This section reports the Young's modulus, elastic constant C11 and Poisson's ratio of 8 crystals with the cubic perovskite structure. The values were computed at the PET-MAD-S 1.6+D3(BJ) level using UPET.

```
crystal  Young's modulus (GPa)  C11 (GPa)  Poisson's ratio
SrTiO3                   290.3        342            0.231
RbCaF3                    70.6        123            0.288
SrHfO3                   267.7        372            0.237
CsSnCl3                   27.6         55            0.320
CsSnBr3                   26.0         52            0.311
SrZrO3                   239.9        342            0.253
NaCdF3                    59.8        144            0.354
CsSnI3                    21.9         39            0.277
```

Where the elastic constant C11 is higher, the Young's modulus is mostly higher too. SrHfO3 and SrTiO3 run against this tendency. SrHfO3 has the higher elastic constant C11 (372 GPa against 342 GPa), yet its Young's modulus is lower (267.7 GPa against 290.3 GPa). The elastic constant C11 ranges from 39 GPa for CsSnI3 to 372 GPa for SrHfO3. Among the 3 entries that contain oxygen, the mean elastic constant C11 is 352 GPa. Among the other entries, it is 83 GPa.